The table lists the volume per atom, Young's modulus, longitudinal speed of sound and minimum direct gap of 9 crystals of four elements, calculated with PBEsol in the unnamed plane-wave code.

| crystal | volume per atom (Å³) | Young's modulus (GPa) | longitudinal speed of sound (km/s) | minimum direct gap (eV) |
|---|---|---|---|---|
| AlGaCdSe4 (I-4) | 25.21 | 52 | 3.601 | 1.8 |
| HfSiSn2O8 (Cmmm) | 11.08 | 282 | 7.135 | 2.2 |
| Zn3Si2GeP6 (C2) | 18.99 | 132 | 6.558 | 0.6 |
| Cu2HIO (Pnma) | 17.16 | 31 | 3.009 | 0.5 |
| Si2GeSnO8 (C2) | 15.35 | 43 | 3.567 | 3.4 |
| Zn2CdTe2Se (Cm) | 27.81 | 55 | 3.694 | 0.7 |
| Al2InSb2As (Cm) | 28.52 | 72 | 4.415 | 0.5 |
| AlGa3P2N2 (Cm) | 15.23 | 170 | 6.868 | 0.4 |
| K3NaS2O8 (P-3m1) | 14.53 | 52 | 4.776 | 5.6 |

Crystals with a higher longitudinal speed of sound mostly have a higher Young's modulus as well. An exception: the longitudinal speed of sound of K3NaS2O8 is higher than that of Zn2CdTe2Se (4.776 km/s against 3.694 km/s), but its Young's modulus is lower (52 GPa against 55 GPa). Average Young's modulus of the 3 crystals that contain silicon: 152 GPa. Of the others: 72 GPa. Young's modulus: maximum 282 GPa (HfSiSn2O8), minimum 31 GPa (Cu2HIO).